The distance to the site's neighbours, change in volume per atom, maximum atomic spin moment and maximum gap near the Fermi level of 7 point defects in crystals that contain gallium were computed with PBE. The unnamed code was used for all runs, and the table shows the results.

| crystal | crystal structure | defect | mean distance to neighbours (Å) | change in volume (%) | max. spin moment of an atom (μB) | max. gap near the Fermi level (eV) |
|---|---|---|---|---|---|---|
| ScAlGa2N4 | P-42m | Co-doped, cell of 32 atoms | 1.9623 | 0.2 | 2.42 | 0.571 |
| Al3GaO6 | Cm | Zn-doped, cell of 40 atoms | 2.0900 | 0.6 | 0.10 | 3.703 |
| GaInO3 | C2/m | Zn-doped, cell of 30 atoms | 1.9647 | 0.9 | 0.19 | 1.348 |
| GaBiO3 | R3c | 16.7% N | 2.1099 | 1.6 | 0.40 | 2.093 |
| AlGaO3 | R32 | 16.7% N | 2.0112 | 2.2 | 0.56 | 2.362 |
| AlGaIn2O6 | R3 | Hg-doped, cell of 40 atoms | 2.2629 | 3.6 | 0.17 | 0.869 |
| Sc3GaO6 | R-3 | Pb-doped, cell of 40 atoms | 2.3209 | 4.1 | 0.15 | 2.250 |

As a tendency, the change in volume per atom is larger in crystals whose distance to the site's neighbours is larger. An exception to the trend: Zn-doped Al3GaO6 has a larger distance to the site's neighbours than Zn-doped GaInO3 (2.0900 Å against 1.9647 Å), but a smaller change in volume per atom (0.6 % against 0.9 %). At the top of the range in change in volume per atom is Pb-doped Sc3GaO6, with 4.1 %. At the bottom is Co-doped ScAlGa2N4, with 0.2 %.